## Crystals of space group Fd-3m: maximum atomic spin moment and formation energy

The table lists the maximum atomic spin moment and formation energy of 10 crystals of space group Fd-3m, calculated with PBE in VASP. Mean atomic masses need no calculation of the kind above. They are read off the chemical formula.

| crystal | mean atomic mass (u) | max. spin moment of an atom (μB) | formation energy (eV/atom) |
|---|---|---|---|
| Zr3V3C | 62.6 | 0.00 | -0.210 |
| V3Co3B | 48.6 | 0.00 | -0.152 |
| Ni2W4B | 123.4 | 0.00 | -0.093 |
| V3Fe2Si | 48.8 | 0.13 | -0.309 |
| Cd3Fe2Ge | 86.9 | 2.34 | 0.072 |
| Mn3Cu2MoC | 57.1 | 2.48 | 0.338 |
| FeCo | 57.4 | 2.50 | 0.060 |
| Mg3MnFe2 | 39.9 | 2.67 | 0.077 |
| Mn6Ni6C | 53.4 | 3.09 | 0.049 |
| Mn8Pd4B | 67.4 | 3.81 | 0.261 |

Compared pair by pair, the crystal whose formation energy is higher usually has the larger maximum atomic spin moment too. Mn3Cu2MoC and Mn6Ni6C go against this tendency. Mn3Cu2MoC has the higher formation energy (0.338 eV/atom against 0.049 eV/atom), yet its maximum atomic spin moment is smaller: 2.48 μB against 3.09 μB.

The same happens with V3Co3B and V3Fe2Si: V3Co3B has the higher formation energy, -0.152 eV/atom versus -0.309 eV/atom, while its maximum atomic spin moment, 0.00 μB, is smaller than that of V3Fe2Si, 0.13 μB. The 3 crystals that contain vanadium have a mean maximum atomic spin moment of 0.04 μB, the others a mean of 2.41 μB.